## The densities of states near the Fermi level of crystals of space group P3m1

Using PySCF 2.15.1 and LDA, we calculated the densities of states near the Fermi level for 10 crystals of space group P3m1, and the table shows the results. Before these calculations, the structures had been relaxed with PBE+D3(BJ). The average atomic mass comes from the chemical formula rather than from the calculations.

```
crystal      DOS within 0.2 eV of the Fermi level (states/eV per atom)  mean atomic mass (u)
ReMoSeS3                                                         0.384                 76.22
NbWSe3S                                                          0.451                 90.95
Sn2TeSe3                                                         0.505                100.32
VSn2Te3Se3                                                       0.630                100.90
RhAsI                                                            0.498                101.58
PtMoTe2S2                                                        0.464                101.73
ZrSn2Te3Se3                                                      0.323                105.37
NbSn2Te3Se3                                                      0.594                105.56
HfTeS                                                            0.225                112.72
TaSn2Te3Se3                                                      0.532                115.34
```

VSn2Te3Se3 has the highest density of states near the Fermi level in the table, at 0.630 states/eV per atom, and HfTeS the lowest, at 0.225 states/eV per atom. Knowing the density of states near the Fermi level of a crystal here tells you little about its mean atomic mass.